For each of 16 crystals that contain tin, the table gives effective electron mass and band gap. The values come from calculations with PBEsol, carried out in VASP 6.6.1.

```
crystal,structure,electron mass (mₑ),band gap (eV)
SnSiO4,Fmmm,0.52,2.3
CsRbSnBr6,F-43m,0.32,1.2
Zn4SiSnO8,C2/m,0.25,1.3
Mg2SnO4,I-42d,0.31,2.1
Sr2CaSn3O9,P4/mmm,0.20,1.4
Li8TiSnO8,Amm2,0.74,3.4
SnPbBi2Cl2O4,Amm2,0.32,1.3
Li2SnCl6,Fm-3m,0.39,2.2
HfTiSn2O6,Pmm2,0.31,1.4
ZrSnS4,Imma,0.29,0.3
SiSnS4,C2,0.64,1.6
KNaLa2Sn4O12,I4/mmm,0.21,1.5
CdSiGeSnO7,P1,0.30,2.3
TiSn3O8,P3m1,0.50,2.3
ZnHgSnSe4,I-4,0.09,0.6
MgZnSnSe4,Aem2,0.16,1.2
```

A larger band gap mostly goes with a larger effective electron mass in this set. The tendency does not hold in every case. Compare KNaLa2Sn4O12 and CsRbSnBr6: the former has the larger band gap (1.5 eV against 1.2 eV), but its effective electron mass is smaller (0.21 mₑ against 0.32 mₑ). CdSiGeSnO7 and SiSnS4 also depart from the tendency. CdSiGeSnO7 has the larger band gap (2.3 eV vs. 1.6 eV) but the smaller effective electron mass (0.30 mₑ vs. 0.64 mₑ). Averaged over the 3 crystals that contain zinc, the effective electron mass is 0.17 mₑ. Over the others it is 0.39 mₑ. The largest effective electron mass in the table belongs to Li8TiSnO8 (0.74 mₑ), the smallest effective electron mass to ZnHgSnSe4 (0.09 mₑ). These results do not indicate whether every crystal listed can be made. Some of them exist only on paper.